For this exercise I calculated the maximum atomic spin moments of 8 crystals that contain vanadium with SCAN, running VASP 6.6.1, and collected the results in the table below. Before these calculations, I relaxed the crystal structures with a different method, PBE+D3(BJ). I did not calculate the mean atomic mass. It comes directly from the chemical formula.

| crystal | mean atomic mass (u) | max. spin moment of an atom (μB) |
|---|---|---|
| VMoSe2S2 (P-6m2) | 61.5 | 1.09 |
| VWS4 (P-6m2) | 60.5 | 0.97 |
| VAlAs2I2 (Cm) | 80.3 | 1.09 |
| VInAs2I2 (Cm) | 94.9 | 1.18 |
| VSbS4 (P3m1) | 50.2 | 1.35 |
| TiVS4 (P-3m1) | 37.8 | 1.14 |
| VTeSe (P3m1) | 85.8 | 1.26 |
| VWSe2S2 (P3m1) | 76.1 | 1.00 |

Sorting the table by mean atomic mass does not bring the maximum atomic spin moment values into any recognizable order. Of all entries, VSbS4 has the largest maximum atomic spin moment, at 1.35 μB, and VWS4 the smallest, at 0.97 μB.